The table lists 17 point defects in crystals that contain zinc with their distance to the site's neighbours, change in volume per atom and maximum gap near the Fermi level. I calculated all values with PBE in VASP 6.6.1.

| crystal | crystal structure | defect | mean distance to neighbours (Å) | change in volume (%) | max. gap near the Fermi level (eV) |
|---|---|---|---|---|---|
| MgZn4Se4S | R3m | I-doped, cell of 30 atoms | 2.9065 | 3.60 | 1.2 |
| Zn3HgS4 | P3m1 | 6.25% Br, +0.75% biaxial strain in the (0001) plane | 2.8570 | 2.62 | 0.5 |
| ZnCd3S4 | P-43m | Cl-doped, cell of 32 atoms | 2.7756 | 2.17 | 1.1 |
| Mg2Zn4SeS5 | P3m1 | Cl-doped, cell of 36 atoms | 2.6694 | 2.18 | 1.8 |
| Zn2SeS | P3m1 | 11.1% Cl | 2.6402 | 1.62 | 1.1 |
| Zn2Cd2HgS5 | R3m | Se-doped, cell of 30 atoms | 2.5699 | 0.94 | 0.6 |
| ZnCdSeS | R3m | Ga-doped, cell of 28 atoms | 2.5480 | 1.57 | 0.6 |
| Zn2CdSe3 | P3m1 | 12.5% Al | 2.4865 | 1.91 | 0.6 |
| ZnGa2Se4 | I-4 | Al-doped, +3% biaxial strain in the (001) plane, cell of 35 atoms | 2.4565 | 0.64 | 1.2 |
| ZnBe3O4 | Amm2 | F-doped, cell of 32 atoms | 2.0921 | 3.20 | 2.9 |
| ZnSnO3 | C2/m | 25% Ga | 2.0464 | -2.38 | 1.8 |
| V2Zn3O8 | Cmce | Ga-doped, cell of 26 atoms | 2.0335 | -0.70 | 2.7 |
| ZnGeO3 | R-3 | 12.5% Ga | 2.0131 | 0.17 | 2.1 |
| Zn3BeO4 | Cm | 16.7% Cu | 1.9867 | -0.81 | 0.6 |
| ZnO | wurtzite | 12.5% Mg | 1.9855 | -0.27 | 1.0 |
| Zn3Si2GeN6 | P31m | Al-doped, cell of 36 atoms | 1.9343 | 0.22 | 0.2 |
| Mn3Zn2O8 | P6_3mc | Al-doped, cell of 26 atoms | 1.8172 | -2.10 | 0.6 |

The change in volume per atom is largest for I-doped MgZn4Se4S and smallest for ZnSnO3 with 25% Ga, at 3.60 % and -2.38 % respectively. The change in volume per atom and the distance to the site's neighbours tend to rise together in this table.

Compare F-doped ZnBe3O4 with Zn2SeS with 11.1% Cl: F-doped ZnBe3O4 has the larger change in volume per atom (3.20 % versus 1.62 %), but a distance to the site's neighbours (2.0921 Å) that is smaller than that of Zn2SeS with 11.1% Cl (2.6402 Å). Mean change in volume per atom: -0.41 % for the 7 crystals that contain oxygen, 1.75 % for all others.